Calculated minimum direct gaps of crystals of space group Pm

Please find below the minimum direct gaps of 13 crystals of space group Pm, which I calculated with rev-vdW-DF2 in CP2K 2026.2. The calculations used crystal structures that had previously been relaxed with PBE+D3(BJ). The mean atomic mass follows from the formula alone and was not calculated.

| crystal | minimum direct gap (eV) | mean atomic mass (u) |
|---|---|---|
| PtSnSe2S2 | 0.519 | 89 |
| NbReMo2S8 | 0.920 | 61 |
| ZrHfSn2S8 | 1.120 | 64 |
| ZrHfSeS3 | 0.763 | 74 |
| WMoSe2S2 | 1.169 | 84 |
| W2Mo2SeS7 | 1.431 | 72 |
| W4SeS7 | 1.355 | 87 |
| BiSb3Te4Se2 | 0.277 | 124 |
| W2SeS3 | 1.570 | 90 |
| Hf2PS2Cl | 0.309 | 81 |
| ZrPtP2Cl2 | 0.217 | 70 |
| ScVAs2Br2 | 0.656 | 68 |
| GeSnSe2S2 | 0.312 | 69 |

In the table, W2SeS3 has the largest minimum direct gap and ZrPtP2Cl2 the smallest minimum direct gap, with values of 1.570 eV and 0.217 eV respectively. In this table, the minimum direct gap and the mean atomic mass do not appear to be related in any clear way. The 4 crystals that contain tungsten have a mean minimum direct gap of 1.381 eV, the others one of 0.566 eV.